## Crystals that contain magnesium: density and minimum direct gap

For 16 crystals that contain magnesium, the density and minimum direct gap were calculated with PBEsol using VASP, and the results are given below.

```
crystal        structure  density (g/cm³)  minimum direct gap (eV)
Mg2CrSeO8           Amm2            3.506                      2.6
MgTi2O5             Cmcm            3.671                      2.8
BaMgS2              R-3m            3.888                      2.5
Mg2BeCd2HgSe6         Pm            5.199                      1.0
MgCd3Te2Se2         P3m1            5.199                      0.5
Ca2MgCdI2N2         Cmm2            4.067                      0.6
Mg2GeSnP4            I-4            3.234                      1.5
Mg2Bi2O7            C2/m            5.900                      0.6
MgZn3Se4           P-4m2            4.777                      1.5
MgCd4S5              I-4            4.325                      1.4
Mg4Se3O              R3m            3.261                      1.3
MgZn6O7              R3m            5.292                      0.8
La2MgS4           spinel            3.731                      1.6
MgBeHg2Te4          P3m1            6.295                      0.2
MgSnPbBr6           P312            4.923                      1.9
MgCu2SiSe2S2        Fmm2            4.200                      1.2
```

The minimum direct gap of MgTi2O5, 2.8 eV, is the largest value in the table, and that of MgBeHg2Te4, 0.2 eV, is the smallest. The density and the minimum direct gap tend to move in opposite directions: a higher density usually goes with a smaller minimum direct gap. The tendency does not hold for MgSnPbBr6 and Mg4Se3O. Although the density of MgSnPbBr6 is higher (4.923 g/cm³ against 3.261 g/cm³), its minimum direct gap is larger (1.9 eV against 1.3 eV).